Results for crystals that contain phosphorus: volume per atom and transverse speed of sound

We calculate volume per atom and transverse speed of sound for 12 crystals that contain phosphorus with PET-OMAD-S, running UPET 0.3.1, and list the results below.

| crystal | volume per atom (Å³) | transverse speed of sound (km/s) |
|---|---|---|
| Cs2AuPCl6 (P4/mmm) | 26.5 | 1.8 |
| Li3PSe2S2 (Fmm2) | 20.7 | 1.9 |
| In4Cu2AsPSe4 (C222) | 25.0 | 2.0 |
| Ga4Sb3P (Amm2) | 26.2 | 2.3 |
| La4PS3 (Pm-3m) | 25.1 | 2.3 |
| BaCaPd4P4 (I4/mmm) | 17.6 | 2.6 |
| AlPS4 (I-4) | 22.0 | 2.6 |
| LaScP (I4/mmm) | 22.5 | 2.8 |
| AlGa2In3P6 (C222) | 22.7 | 2.8 |
| Al3InP4 (P-4m2) | 21.6 | 3.5 |
| AlB2SbAsP (Cm) | 17.3 | 3.6 |
| TaAl2PO8 (P2) | 9.0 | 4.3 |

Among these crystals, Cs2AuPCl6 shows the largest volume per atom (26.5 Å³), while TaAl2PO8 shows the smallest (9.0 Å³). The volume per atom and the transverse speed of sound tend to move in opposite directions: a larger volume per atom usually comes with a lower transverse speed of sound. Compare AlGa2In3P6 with Li3PSe2S2: the volume per atom of AlGa2In3P6 is larger (22.7 Å³ against 20.7 Å³), and still its transverse speed of sound is higher, at 2.8 km/s against 1.9 km/s. The comparison of LaScP with BaCaPd4P4 yields a further exception. Here LaScP shows the larger volume per atom, 22.5 Å³ against 17.6 Å³ for BaCaPd4P4, and still its transverse speed of sound is higher, namely 2.8 km/s rather than 2.6 km/s. Among these crystals, 5 contain aluminium. Their volume per atom averages 18.5 Å³, while the rest average 23.4 Å³.